### Calculated Poisson's ratio, transverse speed of sound and minimum optical phonon frequency for crystals that contain silicon

Each of the 12 crystals that contain silicon in the table was calculated with PET-OMAD-S in UPET, and the columns give the Poisson's ratio, transverse speed of sound and minimum optical phonon frequency that came out.

| crystal | structure | Poisson's ratio | transverse speed of sound (km/s) | min. optical phonon at Γ (cm⁻¹) |
|---|---|---|---|---|
| SiC | wurtzite | 0.16 | 7.61 | 257 |
| WMo2Si6 | C222 | 0.23 | 4.21 | 160 |
| NbSiGeC | P3m1 | 0.32 | 3.07 | 124 |
| LaRh2Si2 | I4/mmm | 0.26 | 3.11 | 118 |
| TiWSiGe | Pmm2 | 0.33 | 2.69 | 103 |
| ScPdSi | Pnma | 0.29 | 3.23 | 102 |
| Na2MoSiO6 | R-3 | 0.21 | 5.40 | 87 |
| Si7SnC8 | R3m | 0.19 | 6.27 | 73 |
| SiGePbN4 | I2_12_12_1 | 0.32 | 2.96 | 68 |
| TaSi5Ge6 | C2 | 0.34 | 2.38 | 60 |
| SrAu2Si2 | I4/mmm | 0.30 | 2.17 | 57 |
| Ti5Pt3Si8 | Pm | 0.35 | 2.47 | 53 |

Crystals with a higher minimum optical phonon frequency tend to have a higher transverse speed of sound as well, though this is not a strict rule. An example that breaks the trend is NbSiGeC, which has a higher minimum optical phonon frequency than Si7SnC8 (124 cm⁻¹ and 73 cm⁻¹) but a transverse speed of sound that is lower (3.07 km/s and 6.27 km/s). We see the same kind of deviation for LaRh2Si2 relative to Na2MoSiO6. Its minimum optical phonon frequency is higher (118 cm⁻¹, compared with 87 cm⁻¹ for Na2MoSiO6), and still its transverse speed of sound is lower, at 3.11 km/s as opposed to 5.40 km/s. Among these crystals, Ti5Pt3Si8 has the lowest minimum optical phonon frequency, 53 cm⁻¹, while SiC has the highest minimum optical phonon frequency, 257 cm⁻¹. The 3 crystals that contain carbon have a mean minimum optical phonon frequency of 151 cm⁻¹, the others one of 90 cm⁻¹.